The table lists 6 films with (10-10) faces with their work function and density of states near the Fermi level. We calculated these values with rev-vdW-DF2, using CP2K 2026.2. Structural relaxation preceded these calculations and used r2SCAN.

\begin{tabular}{lrrrr}
\hline
crystal & crystal structure & film & work function (eV) & DOS within 0.2 eV of the Fermi level (states/eV per atom) \\
\hline
CoS(10-10) & NiAs type & 14.3 Å & 5.27 & 0.85 \\
Ta5NbN6(10-10) & P-62m & 4.5 Å & 4.83 & 0.99 \\
BaAu5(10-10) & P6/mmm & 16.0 Å & 4.75 & 0.38 \\
ScAgGe(10-10) & P-62m & 3.9 Å & 4.23 & 1.01 \\
Hf(10-10) & hcp & 21.9 Å & 4.14 & 1.02 \\
HfN(10-10) & NiAs type & 10.8 Å & 3.79 & 0.38 \\
\hline
\end{tabular}

The density of states near the Fermi level and the work function show no clear relation in this table.